Results: band gap, ionisation energy and electron affinity of films with (110) faces

In the table, 10 films with (110) faces are listed together with their band gap, ionisation energy and electron affinity, obtained from PBE+D3(BJ) calculations performed in Quantum ESPRESSO. The crystal structures used here had previously been relaxed with PBEsol.

```
crystal       crystal structure                    film  band gap (eV)  ionisation energy (eV)  electron affinity (eV)
RbH(110)              rock salt                   6.3 Å          1.944                     3.1                    1.13
BaS(110)              rock salt                  20.2 Å          1.676                     3.8                    2.14
In2SbAs(110)                  –  9 Å, Sb at the surface          0.635                     4.4                    3.79
InSb(110)           zinc blende                  13.9 Å          0.557                     4.5                    3.92
BAs(110)            zinc blende                  10.1 Å          0.392                     5.1                    4.75
ZnSe2(110)                 Pa-3                   8.8 Å          0.920                     5.1                    4.23
CsI(110)              rock salt                   5.4 Å          3.819                     5.4                    1.55
RbCl(110)             CsCl type                  13.7 Å          4.335                     5.5                    1.14
CdSe(110)           zinc blende                  10.7 Å          1.263                     5.6                    4.35
GaN(110)            zinc blende                  11.1 Å          1.601                     5.7                    4.15
```

The electron affinities roughly run against the band gaps, with the smaller electron affinities found mostly among the crystals of larger band gap. This does not hold for CdSe(110) compared with InSb(110). With a larger band gap, 1.263 eV versus 0.557 eV, CdSe(110) nonetheless has a larger electron affinity, 4.35 eV versus 3.92 eV. The smallest electron affinity was calculated for RbH(110), 1.13 eV, whereas BAs(110) reaches the largest electron affinity in the set, 4.75 eV.